Calculated values: longitudinal speed of sound, mean nearest-neighbour distance and Young's modulus of crystals that contain sodium

For 11 crystals that contain sodium, the longitudinal speed of sound, mean nearest-neighbour distance and Young's modulus were computed with SevenNet-l3i5 using SevenNet 0.13.0, and the results are given in the table.

```
crystal	longitudinal speed of sound (km/s)	mean nearest-neighbour distance (Å)	Young's modulus (GPa)
K2NaSbS4 (I-42m)	2.795	2.661	9.62
Na2HIO (Pnma)	2.634	1.937	12.21
NaEuCd2 (P4/mmm)	2.176	3.378	20.79
Na2SrCdSb2 (Pmc2_1)	2.912	3.103	23.77
Na4SiGeS5O (Cm)	4.327	2.243	27.93
Na4Mg2SeS3 (P1)	4.400	2.666	30.17
NaLiBi2O6 (R3)	3.541	2.157	54.98
Na2CrO2 (Immm)	5.421	2.155	70.48
KNaZn2F6 (Fm-3m)	5.592	2.216	85.12
NaLiTi4O6 (P-3m1)	6.417	2.118	113.49
Na2TaNbO6 (R3)	5.655	2.034	133.95
```

A higher longitudinal speed of sound tends to go with a higher Young's modulus, although the relation is not strict. Compared with NaEuCd2, K2NaSbS4 has a higher longitudinal speed of sound (2.795 km/s versus 2.176 km/s) but a lower Young's modulus (9.62 GPa versus 20.79 GPa), contrary to the general pattern. At 6.417 km/s, NaLiTi4O6 has the highest longitudinal speed of sound in the table, and NaEuCd2, at 2.176 km/s, has the lowest.